Results for substitution energy, distance to the site's neighbours and gap between filled and empty levels of vanadium-doped crystals that contain oxygen

Calculated values of the substitution energy, distance to the site's neighbours and gap between filled and empty levels are reported here for 13 vanadium-doped crystals that contain oxygen. All calculations were carried out in the unnamed code at the PBEsol level.

```
crystal    crystal structure                            defect  substitution energy (eV)  mean distance to neighbours (Å)  gap between filled and empty levels (eV)
Zr2HfTiO8              I-42m         V-doped, cell of 60 atoms                      5.00                            2.091                                     0.647
BaZrO3                I4/mcm         V-doped, cell of 40 atoms                      3.50                            1.978                                     0.197
HfTiO4                 I-4m2         V-doped, cell of 30 atoms                      2.74                            1.938                                     0.000
BaSrTi2O6                R3m         V-doped, cell of 40 atoms                      2.32                            1.925                                     0.000
Ta2O5                   Cmmm         V-doped, cell of 28 atoms                      2.36                            1.919                                     1.681
ZrTiO4                  C2/m         V-doped, cell of 36 atoms                      2.44                            1.914                                     0.585
La2Ti2O7              Cmc2_1         V-doped, cell of 44 atoms                      2.21                            1.898                                     0.450
Sr2ZnMoO6               I4/m         V-doped, cell of 40 atoms                      0.94                            1.878                                     0.000
NbBr2O                     –  V-doped, sheet, cell of 32 atoms                      0.78                            1.828                                     0.774
WMoO6                   P4cc         V-doped, cell of 32 atoms                      0.99                            1.823                                     0.000
TaNbO5                    P1         V-doped, cell of 42 atoms                      1.64                            1.818                                     2.464
GeO2                  P3_121         V-doped, cell of 27 atoms                     -1.42                            1.775                                     0.022
Na2MoO4               spinel         V-doped, cell of 56 atoms                      1.44                            1.716                                     0.000
```

The substitution energy of V-doped BaSrTi2O6, 2.32 eV, is close to that of V-doped Ta2O5, 2.36 eV. The gap between filled and empty levels, however, is 0.000 eV for V-doped BaSrTi2O6 and 1.681 eV for V-doped Ta2O5. The values show no evident connection between the substitution energy and the gap between filled and empty levels. The mean gap between filled and empty levels is 0.000 eV for the 3 crystals that contain molybdenum and 0.682 eV for all others.

Neutral defects are considered throughout, with energies referred to the pure elements as the source and sink of the exchanged atoms.